Point defects in crystals that contain nitrogen, density of states near the Fermi level and change in volume per atom

The data set covers 8 point defects in crystals that contain nitrogen. For each of them the table gives the density of states near the Fermi level and change in volume per atom, calculated with PBE in GPAW.

```
crystal  crystal structure                                              defect  DOS within 0.4 eV of the Fermi level (states/eV per atom)  change in volume (%)
NbMoCN                 R3m                                               25% O                                                      0.396                 1.493
Ta3WN4               P-6m2                                               25% O                                                      0.288                 9.286
Al3PN2                P3m1                                            16.7% Cd                                                      0.158                 2.096
Ti6C5N               P-3m1                                            16.7% Hf                                                      0.212                 4.166
SrFeNO2             P4/mmm                                               25% C                                                      0.477                 0.909
HfTiN2               P-3m1                                               25% C                                                      0.330                 2.411
ZrTaCN                 R3m  14.3% Nb, +4.5% biaxial strain in the (0001) plane                                                      0.343                 0.053
ZrN              rock salt                           F-doped, cell of 32 atoms                                                      0.333                 1.283
```

On the whole, a larger change in volume per atom goes with a lower density of states near the Fermi level in this table. Compare Ta3WN4 with 25% O with Al3PN2 with 16.7% Cd. With 9.286 % against 2.096 %, Ta3WN4 with 25% O has a larger change in volume per atom, yet its density of states near the Fermi level of 0.288 states/eV per atom is higher than the 0.158 states/eV per atom of Al3PN2 with 16.7% Cd.